### Table of calculated transverse speed of sound, Poisson's ratio and mean nearest-neighbour distance: crystals that contain lanthanum

The table lists the transverse speed of sound, Poisson's ratio and mean nearest-neighbour distance of 8 crystals that contain lanthanum, calculated with MACE-MPA-0 in MACE 0.3.16.

| crystal | structure | transverse speed of sound (km/s) | Poisson's ratio | mean nearest-neighbour distance (Å) |
|---|---|---|---|---|
| Li2LaCd | Heusler | 1.391 | 0.325 | 3.1244 |
| LaY3Si6N8O6 | Cm | 4.510 | 0.270 | 1.8101 |
| La2ScInO6 | R3 | 2.957 | 0.267 | 2.1757 |
| LaAuS2 | Pnnm | 1.520 | 0.353 | 2.4783 |
| LaScSi2O7 | C2 | 3.743 | 0.312 | 1.7482 |
| LaYAl2O6 | P4/mmm | 4.583 | 0.238 | 2.0360 |
| LaNdS2 | P4/mmm | 2.591 | 0.292 | 2.9083 |
| CaLaBi2O6 | Fm-3m | 2.239 | 0.350 | 2.3758 |

LaYAl2O6 marks the lower end of the Poisson's ratio values with 0.238, and LaAuS2 the upper end with 0.353. A higher transverse speed of sound tends to go with a lower Poisson's ratio in this table. LaY3Si6N8O6 departs from this tendency: its transverse speed of sound is higher than that of La2ScInO6 (4.510 km/s against 2.957 km/s), yet its Poisson's ratio is higher (0.270 against 0.267). The 5 crystals that contain oxygen have a mean Poisson's ratio of 0.287, the others a mean of 0.323.